The table below lists the maximum zone-centre phonon frequency without LO shift and band gap of 8 crystals of space group C2, all calculated with r2SCAN in the unnamed code.

| crystal | max. phonon at Γ, no LO shift (cm⁻¹) | band gap (eV) |
|---|---|---|
| NaLi3H8N4 | 3492 | 3.175 |
| Si5C7 | 988 | 0.290 |
| AlGaCu2Se2O2 | 729 | 0.000 |
| Li2Al2SeS3 | 435 | 3.842 |
| ZrSi5Ge6 | 394 | 0.604 |
| In4SeS5 | 334 | 0.734 |
| AlGaCu2Te2Se2 | 329 | 0.855 |
| Ag5Sn | 157 | 0.000 |

If you compare maximum zone-centre phonon frequency without LO shift with band gap row by row, no consistent trend shows up.